The table below lists the surface energy, band gap and ionisation energy of 8 films that contain lead, all calculated with PBEsol in PySCF 2.15.1.

| crystal | crystal structure | film | surface energy (J/m²) | band gap (eV) | ionisation energy (eV) |
|---|---|---|---|---|---|
| SnPb5Se6(010) | C2/m | 12.9 Å | 0.402 | 0.5 | 4.3 |
| SnPbTeS(11-20) | R3m | 8.6 Å | 0.326 | 0.8 | 4.5 |
| Pb2TeSe(11-20) | R-3m | 8.9 Å | 0.371 | 0.8 | 4.5 |
| SiGePbC(11-20) | P3m1 | 3.8 Å | 0.755 | 0.8 | 4.6 |
| SiGe2Pb(11-20) | R3m | 4.2 Å | 0.619 | 0.3 | 4.9 |
| CdPbS2(100) | Pmn2_1 | 7.7 Å | 0.375 | 1.6 | 5.2 |
| PbCl2(110) | fluorite | 12.2 Å | 0.233 | 3.1 | 6.5 |
| PbBr2(100) | rutile | 17.6 Å | 0.120 | 2.6 | 6.7 |

No crystal here exceeds PbBr2(100) in ionisation energy, which reaches 6.7 eV, and none falls below SnPb5Se6(010), at 4.3 eV. As a rule of thumb, the ionisation energy follows the band gap here. A crystal whose band gap is larger mostly has an ionisation energy that is higher. Compare SnPbTeS(11-20) and SiGe2Pb(11-20): the band gap is larger for SnPbTeS(11-20) (0.8 eV, against 0.3 eV), while the ionisation energy is lower (4.5 eV, against 4.9 eV).